**Point defects in crystals that contain aluminium: distance to the site's neighbours and maximum gap near the Fermi level**

Below are the distance to the site's neighbours and maximum gap near the Fermi level of 11 point defects in crystals that contain aluminium. The calculations used r2SCAN as implemented in VASP.

```json
[
  {"crystal": "Al2GaInSb4", "crystal structure": "Cm", "defect": "6.25% Te", "mean distance to neighbours (Å)": 2.84, "max. gap near the Fermi level (eV)": 0.72},
  {"crystal": "LaAlO3", "crystal structure": "R-3c", "defect": "Cd-doped, cell of 40 atoms", "mean distance to neighbours (Å)": 2.69, "max. gap near the Fermi level (eV)": 4.09},
  {"crystal": "Al7As5P2", "crystal structure": "R3m", "defect": "Sn-doped, cell of 42 atoms", "mean distance to neighbours (Å)": 2.63, "max. gap near the Fermi level (eV)": 1.42},
  {"crystal": "Al2AsP", "crystal structure": "P-4m2", "defect": "Ge-doped, cell of 32 atoms", "mean distance to neighbours (Å)": 2.47, "max. gap near the Fermi level (eV)": 1.17},
  {"crystal": "Al3AsP2", "crystal structure": "Imm2", "defect": "11.1% S", "mean distance to neighbours (Å)": 2.46, "max. gap near the Fermi level (eV)": 1.76},
  {"crystal": "GaAlAs2", "crystal structure": "Cm", "defect": "25% Si", "mean distance to neighbours (Å)": 2.43, "max. gap near the Fermi level (eV)": 0.91},
  {"crystal": "AlInP2", "crystal structure": "Cm", "defect": "16.7% Zn", "mean distance to neighbours (Å)": 2.40, "max. gap near the Fermi level (eV)": 1.80},
  {"crystal": "Al2GaIn4P7", "crystal structure": "R3m", "defect": "25% Zn", "mean distance to neighbours (Å)": 2.40, "max. gap near the Fermi level (eV)": 0.74},
  {"crystal": "AlBAs2", "crystal structure": "Cm", "defect": "Si-doped, cell of 32 atoms", "mean distance to neighbours (Å)": 2.38, "max. gap near the Fermi level (eV)": 0.52},
  {"crystal": "Al7InP4N4", "crystal structure": "Cm", "defect": "7.14% Ge", "mean distance to neighbours (Å)": 1.98, "max. gap near the Fermi level (eV)": 0.80},
  {"crystal": "Al5GaN6", "crystal structure": "Cm", "defect": "5.56% O", "mean distance to neighbours (Å)": 1.96, "max. gap near the Fermi level (eV)": 4.04}
]
```

Al2GaInSb4 with 6.25% Te has the largest distance to the site's neighbours in the table, 2.84 Å, and Al5GaN6 with 5.56% O has the smallest distance to the site's neighbours, 1.96 Å. No clear trend links the maximum gap near the Fermi level to the distance to the site's neighbours across these crystals. The maximum gap near the Fermi level hardly separates Cd-doped LaAlO3 (4.09 eV) from Al5GaN6 with 5.56% O (4.04 eV). Their distances to the site's neighbours, 2.69 Å and 1.96 Å, are clearly apart.